The table below lists the minimum optical phonon frequency, elastic constant C44 and volume per atom of 12 crystals of space group R-3m. All values were calculated with PET-MAD-S 1.6 in UPET 0.3.1.

```
crystal    min. optical phonon at Γ (cm⁻¹)  C44 (GPa)  volume per atom (Å³)
Zr2Ti2CN3                              135        184                 11.06
ScTaC2                                 151        176                 11.77
Zr3HfN4                                100        169                 12.04
HfNb4C2N3                               84        161                 11.23
ZrNb3N4                               -136        159                 11.13
Al2Ga5N7                                80        139                  9.06
ScHfH4                                 172         54                  8.81
NaTlF4                                 104         29                 13.43
ZnPb3S4                                 19         27                 23.77
MgSn3C4N8                             -167         17                 14.82
BaMgCl2F2                             -145          6                 22.28
BaSrI2F2                                11          2                 32.05
```

The elastic constant C44 mostly runs against the volume per atom, so that a larger volume per atom tends to come with a lower elastic constant C44. ScHfH4 and ScTaC2 are one counterexample. The volume per atom of ScTaC2 (11.77 Å³) is larger than that of ScHfH4 (8.81 Å³), but the elastic constant C44 of ScTaC2 (176 GPa) is higher than that of ScHfH4 (54 GPa). When reading the table of phonon frequencies, treat a negative value as an imaginary frequency. Its presence shows that this form of the structure is not stable.